### Net spin moment per atom, volume per atom, degree of spin polarisation near the Fermi level and density of states near the Fermi level for a set of crystals of space group P-6m2 that contain iron

This table holds the net spin moment per atom, volume per atom, degree of spin polarisation near the Fermi level and density of states near the Fermi level of 9 crystals of space group P-6m2 that contain iron. All values were computed in VASP at the PBE level.

| crystal | net moment per atom (μB) | volume per atom (Å³) | degree of spin polarisation (%) | DOS within 0.2 eV of the Fermi level (states/eV per atom) |
|---|---|---|---|---|
| FeNi9 | 0.814 | 11.0 | 79.54 | 1.737 |
| FePd9 | 0.569 | 15.1 | 30.07 | 1.608 |
| FePt9 | 0.376 | 15.4 | 0.99 | 1.505 |
| Fe2CoPd | 1.832 | 12.7 | 74.06 | 1.259 |
| Fe3Pd | 2.105 | 13.0 | 73.65 | 1.206 |
| Fe2CoNi | 1.792 | 11.3 | 65.97 | 1.196 |
| Mn3GaFe3Bi | 1.454 | 13.5 | 13.09 | 0.874 |
| Fe2PI | 0.909 | 17.5 | 44.37 | 0.873 |
| Cr3In2Fe3 | 0.764 | 14.2 | 29.10 | 0.726 |

Sorting by volume per atom roughly sorts by degree of spin polarisation near the Fermi level as well, but in the opposite direction. Fe2PI and Mn3GaFe3Bi go the other way. Although the volume per atom of Fe2PI is larger (17.5 Å³ versus 13.5 Å³), its degree of spin polarisation near the Fermi level of 44.37 % is higher than the 13.09 % found for Mn3GaFe3Bi. The volume per atom ranges from 11.0 Å³ for FeNi9 up to 17.5 Å³ for Fe2PI. With PBE, calculated volumes are usually slightly too large. The densities are therefore slightly too low.